**Point defects in crystals that contain manganese: maximum atomic spin moment and maximum gap near the Fermi level**

This table covers 8 point defects in crystals that contain manganese. Their maximum atomic spin moment and maximum gap near the Fermi level were calculated with PBEsol using VASP.

```
crystal,crystal structure,defect,max. spin moment of an atom (μB),max. gap near the Fermi level (eV)
LiMnF3,R-3,"Ni-doped, cell of 40 atoms",4.5,0.93
MnNiCl4,–,"25% In, sheet",4.4,0.57
MnNiF4,Cmmm,"Cu-doped, cell of 24 atoms",4.4,0.61
MgMn4O6,P-1,"Cr-doped, cell of 33 atoms",4.1,0.37
MnNiHO3,Cmc2_1,"Al-doped, cell of 24 atoms",3.5,0.72
KMnO2,Pnma,"O vacancy (5-fold site), cell of 31 atoms",3.3,0.34
Ca2Mn3O8,C2/m,"Sb-doped, cell of 26 atoms",2.7,0.60
Ba3Mn2O8,R-3m,"Cr-doped, cell of 26 atoms",1.6,1.43
```

In this set the maximum gap near the Fermi level is largest for Cr-doped Ba3Mn2O8 (1.43 eV) and smallest for the O vacancy in KMnO2 (0.34 eV). The maximum atomic spin moment gives little guide to the maximum gap near the Fermi level here.